To get a feel for how such data can be read, we start from a table of 15 crystals that contain oxygen. Their elastic constant C13, Poisson's ratio, Debye temperature and elastic constant C44 were calculated with PBE in the unnamed code.

| crystal | structure | C13 (GPa) | Poisson's ratio | elastic Debye temperature (K) | C44 (GPa) |
|---|---|---|---|---|---|
| La2Al3BiO9 | P-3m1 | 92.91 | 0.24 | 608.6 | 106.2 |
| ScAlO3 | R32 | 116.46 | 0.28 | 776.8 | 94.4 |
| GaInO3 | P6_3/mmc | 118.89 | 0.31 | 489.7 | 87.8 |
| AlInO3 | R3c | 81.40 | 0.26 | 598.9 | 83.5 |
| ScGaIn2O6 | P-6m2 | 101.50 | 0.32 | 477.0 | 72.5 |
| WTeO6 | P4mm | 45.40 | 0.24 | 590.6 | 68.7 |
| MgSnO3 | R-3 | 72.95 | 0.28 | 537.0 | 64.2 |
| Y2O3 | R-3c | 86.94 | 0.30 | 478.0 | 64.0 |
| Zr3NbO8 | I4/mmm | 113.99 | 0.32 | 598.8 | 63.0 |
| LiTi2BiO6 | P4/mmm | 131.08 | 0.32 | 526.5 | 61.3 |
| SrCeO3 | P3m1 | 62.06 | 0.38 | 281.9 | 49.6 |
| Ga2InCuO4 | P-6m2 | 63.40 | 0.30 | 452.0 | 36.8 |
| CsS2O6 | R-3m | 71.65 | 0.29 | 518.1 | 36.4 |
| ScGaCu2O4 | P-3m1 | 94.55 | 0.34 | 449.6 | 25.3 |
| HfTi2PbO6 | P4/mmm | 147.47 | 0.41 | 294.8 | 18.0 |

As a rule of thumb for this table, a higher elastic constant C44 mostly comes with a higher Debye temperature, even if not every pair of crystals follows it. An exception can be found in GaInO3 and Zr3NbO8. With 87.8 GPa, GaInO3 has a higher elastic constant C44 than Zr3NbO8 with 63.0 GPa, yet its Debye temperature (489.7 K) is lower than the Debye temperature of Zr3NbO8 (598.8 K). The tendency also fails for ScGaIn2O6 compared with LiTi2BiO6. Here ScGaIn2O6 is the crystal with the higher elastic constant C44 (72.5 GPa versus 61.3 GPa), and still its Debye temperature is lower, since it comes to 477.0 K, whereas LiTi2BiO6 has 526.5 K. It can also help to split the table into groups. The 3 crystals that contain aluminium have a mean elastic constant C44 of 94.7 GPa, while the rest have a mean of 54.0 GPa.